Table of minimum direct gap and electron affinity for films that contain silicon

Using PBE+D3 in CP2K, we calculate the minimum direct gap and electron affinity for each of 14 films that contain silicon. The table shows the values. Before these calculations, PBEsol relaxes all crystal structures.

| crystal | crystal structure | film | minimum direct gap (eV) | electron affinity (eV) |
|---|---|---|---|---|
| MgSiN2(100) | Pna2_1 | 5.3 Å | 2.5 | 2.49 |
| Si6Sb2N4O3(010) | – | 8 Å, Sb at the surface | 1.4 | 2.67 |
| SiGe3Sn2(11-20) | P3m1 | 4.2 Å, H-capped | 2.0 | 2.85 |
| Si3GeSn2(11-20) | P3m1 | 4.1 Å, H-capped | 2.0 | 3.00 |
| SiO2(100) | I4_1/amd | 3.5 Å | 5.1 | 3.06 |
| MgSiO3(001) | C2/c | 9.8 Å | 3.1 | 3.35 |
| SiGe2Sn(11-20) | R3m | 6.2 Å, H-capped | 1.4 | 3.38 |
| Si2N2O(010) | – | 8 Å, N at the surface | 3.1 | 3.53 |
| Si6As2N4O3(010) | – | 8 Å, As at the surface | 0.8 | 4.04 |
| Si6P2N4O3(010) | – | 8 Å, P at the surface | 1.4 | 4.05 |
| Ge2SiN4(010) | P2_1/m | 7.6 Å | 1.0 | 4.88 |
| Mg2SiSnN4(100) | I-4 | 9.4 Å | 0.2 | 5.11 |
| SiGeO4(010) | Cmmm | 15.3 Å | 2.3 | 5.36 |
| SnSiO4(110) | C222_1 | 15.3 Å | 2.8 | 5.90 |

We find no clear link between electron affinity and minimum direct gap here.